Computed density of states near the Fermi level, distance to the site's neighbours and change in volume per atom: point defects in crystals that contain silicon

r2SCAN calculations in VASP give the density of states near the Fermi level, distance to the site's neighbours and change in volume per atom shown below for 13 point defects in crystals that contain silicon.

| crystal | crystal structure | defect | DOS within 0.4 eV of the Fermi level (states/eV per atom) | mean distance to neighbours (Å) | change in volume (%) |
|---|---|---|---|---|---|
| Si4Ge3Sn | P3m1 | 6.25% Al | 0.1 | 2.4383 | 0.655 |
| Si3GeSnC3 | P3m1 | Sb-doped, cell of 32 atoms | 0.2 | 2.6599 | 0.215 |
| SiGe5Sn2 | R3m | 25% Bi | 0.2 | 2.8083 | 2.941 |
| TaWSi4 | C2/m | 16.7% Nb | 0.2 | 2.6586 | 0.711 |
| NiPdSi2 | Pmc2_1 | 25% Li | 0.3 | 2.6070 | -0.578 |
| Ta2NbSiC2 | I4mm | Hf-doped, cell of 30 atoms | 0.3 | 2.2145 | 0.480 |
| TiVSi4 | P2_1/m | 6.25% Zn | 0.3 | 2.7254 | 0.162 |
| NiSi | P2_13 | 25% Au | 0.4 | 2.5729 | 15.359 |
| YRh2Si2 | I4/mmm | Pt-doped, cell of 25 atoms | 0.4 | 2.4397 | 0.200 |
| NiCuSi | half-Heusler | Au-doped, cell of 24 atoms | 0.5 | 2.4308 | 2.258 |
| TiSi | Cmmm | 25% Nb | 0.5 | 2.7682 | 2.329 |
| LaTi3Si4 | Pm | 6.25% Sb | 0.6 | 2.8426 | 0.798 |
| Cr3Si | Pm-3n | Co-doped, cell of 32 atoms | 0.7 | 2.6002 | -0.179 |

With 15.359 %, NiSi with 25% Au tops the table in change in volume per atom. At the bottom is NiPdSi2 with 25% Li, with -0.578 %. The change in volume per atom and the distance to the site's neighbours show no clear relation in this table. The 3 crystals that contain nickel have a mean change in volume per atom of 5.680 %, the others one of 0.831 %.